The table below lists elastic constant C11, Poisson's ratio and longitudinal speed of sound for 11 crystals of space group P4/mmm, calculated with MACE-MPA-0+D3(BJ) in MACE 0.3.16.

```
crystal    C11 (GPa)  Poisson's ratio  longitudinal speed of sound (km/s)
CuAgCl2         64.1             0.43                                3.51
SrCaPCl         76.5             0.23                                5.36
BaSrTeO         87.6             0.23                                3.97
Ba2YBiO6       196.9             0.26                                5.40
Ba2ZrPbO6      225.3             0.27                                5.64
Sr2InSbO6      269.6             0.27                                5.95
HfTiPb2O6      295.7             0.28                                5.67
HfAl2PbO6      299.2             0.24                                6.13
KScTi2O6       310.3             0.34                                8.34
Ba2HfTiO6      312.6             0.24                                6.55
Sr2HfTiO6      313.5             0.25                                7.04
```

The elastic constant C11 ranges from 64.1 GPa for CuAgCl2 to 313.5 GPa for Sr2HfTiO6. As a tendency, the crystals whose elastic constant C11 is higher also show a higher longitudinal speed of sound.

Compared with SrCaPCl, BaSrTeO has a higher elastic constant C11, 87.6 GPa against 76.5 GPa. Its longitudinal speed of sound, however, is lower: 3.97 km/s against 5.36 km/s. Of the crystals listed, 4 contain titanium. Their mean elastic constant C11 is 308.0 GPa, while that of the others is 174.2 GPa.